## Mean nearest-neighbour distance, maximum zone-centre phonon frequency without LO shift and formation energy for a set of crystals that contain lutetium

The data set covers 11 crystals that contain lutetium. For each of them it gives the mean nearest-neighbour distance, maximum zone-centre phonon frequency without LO shift and formation energy, calculated with PET-OMat-S using UPET.

| crystal | structure | mean nearest-neighbour distance (Å) | max. phonon at Γ, no LO shift (cm⁻¹) | formation energy (eV/atom) |
|---|---|---|---|---|
| K3LuI6 | Fm-3m | 3.3045 | 136.9 | −1.49 |
| LuMgGa3In3 | P-4m2 | 3.0843 | 182.4 | −0.19 |
| LuTe | rock salt | 3.0216 | 142.3 | −1.09 |
| LuCd2Pt | P4/mmm | 2.9138 | 150.0 | −0.50 |
| LuS | rock salt | 2.6887 | 281.6 | −1.87 |
| LuFe2 | cubic Laves | 2.6659 | 272.4 | −0.17 |
| LuCoRh | Imma | 2.6473 | 268.1 | −0.55 |
| LuMnCoSi2 | I-4m2 | 2.4472 | 405.5 | −0.70 |
| LuCuBrN | P3m1 | 2.1567 | 590.1 | −1.01 |
| LuScGa6N8 | C2/m | 2.0879 | 681.1 | −0.47 |
| LuAlN2 | I4_1/amd | 2.0505 | 628.7 | −1.41 |

At the top end of the mean nearest-neighbour distance range stands K3LuI6 with 3.3045 Å. The bottom end is LuAlN2 with 2.0505 Å. Sorting by mean nearest-neighbour distance brings out a trend: the maximum zone-centre phonon frequency without LO shift is mostly lower where the mean nearest-neighbour distance is larger, even if not in every case. One exception is LuS: its mean nearest-neighbour distance is larger than that of LuCoRh (2.6887 Å against 2.6473 Å), yet its maximum zone-centre phonon frequency without LO shift is higher, at 281.6 cm⁻¹ against 268.1 cm⁻¹.